## Computed volume per atom, density and elastic constant C11 for selected elemental crystals

In the table, 17 elemental crystals appear with their volume per atom, density and elastic constant C11. Each value was calculated with LDA in CP2K.

\begin{tabular}{lrrrr}
\hline
crystal & structure & volume per atom (Å³) & density (g/cm³) & C11 (GPa) \\
\hline
Ca & I4/mmm & 40.112 & 1.7 & 17.01 \\
Si & I4/mmm & 20.663 & 2.3 & 147.30 \\
Si & P6\_3/mmc & 19.556 & 2.4 & 194.44 \\
Si & R-3 & 17.429 & 2.7 & 194.10 \\
Ge & diamond & 21.859 & 5.5 & 127.60 \\
Se & P3\_121 & 23.085 & 5.7 & 53.70 \\
Se & P3\_221 & 23.083 & 5.7 & 53.23 \\
Sn & P6\_3/mmc & 32.932 & 6.0 & 86.64 \\
Te & P3\_221 & 32.115 & 6.6 & 59.63 \\
Te & P3\_121 & 32.111 & 6.6 & 59.33 \\
Sb & Pm-3m & 28.415 & 7.1 & 159.91 \\
Sn & I4\_1/amd & 26.034 & 7.6 & 84.18 \\
In & bcc & 25.059 & 7.6 & 42.67 \\
In & fcc & 24.872 & 7.7 & 46.86 \\
Mn & fcc & 10.081 & 9.0 & 474.90 \\
Ni & fcc & 10.073 & 9.7 & 353.14 \\
Ag & fcc & 16.295 & 11.0 & 161.75 \\
\hline
\end{tabular}

The table showed a tendency for the elastic constant C11 to be lower in crystals whose volume per atom was larger. One exception was Sn (P6_3/mmc). Its volume per atom of 32.932 Å³ was larger than the 24.872 Å³ of In (fcc), but its elastic constant C11 of 86.64 GPa was higher than the 46.86 GPa of In (fcc).

We also recorded an exception for Sb against Se (P3_221). With volume per atom values of 28.415 Å³ and 23.083 Å³, Sb was the one with the larger volume per atom, but its elastic constant C11 (159.91 GPa) was higher than that of Se (P3_221) (53.23 GPa). The elastic constant C11 was highest for Mn and lowest for Ca, with values of 474.90 GPa and 17.01 GPa.